I calculated the maximum gap near the Fermi level, distance to the site's neighbours and change in volume per atom of 6 point defects in crystals that contain indium with r2SCAN, using the unnamed plane-wave code, and the values are collected in the table below.

```
crystal      crystal structure                      defect  max. gap near the Fermi level (eV)  mean distance to neighbours (Å)  change in volume (%)
In2Si2O7                  C2/m  Zn-doped, cell of 33 atoms                                3.57                             2.12                  −1.1
InCuSiSe4                  I-4   B-doped, cell of 35 atoms                                1.49                             2.08                  −1.4
Ga4In2As3P3                 P1  Al-doped, cell of 36 atoms                                1.19                             2.44                  −1.2
Al3GaInAs5                 R3m  Sn-doped, cell of 40 atoms                                1.01                             2.63                   0.5
InAg2BSe4                  I-4  Tl-doped, cell of 32 atoms                                0.70                             2.69                   0.6
InCuTe2                  I-42d  Ga-doped, cell of 32 atoms                                0.46                             2.68                  −1.2
```

Of all the crystals here, Zn-doped In2Si2O7 has the largest maximum gap near the Fermi level, 3.57 eV, and Ga-doped InCuTe2 the smallest maximum gap near the Fermi level, 0.46 eV. There is a loose tendency for crystals with a larger maximum gap near the Fermi level to have a smaller distance to the site's neighbours. An exception I noticed is Zn-doped In2Si2O7: its maximum gap near the Fermi level of 3.57 eV is above the 1.49 eV of B-doped InCuSiSe4, but its distance to the site's neighbours, 2.12 Å, is larger than the 2.08 Å I get for B-doped InCuSiSe4.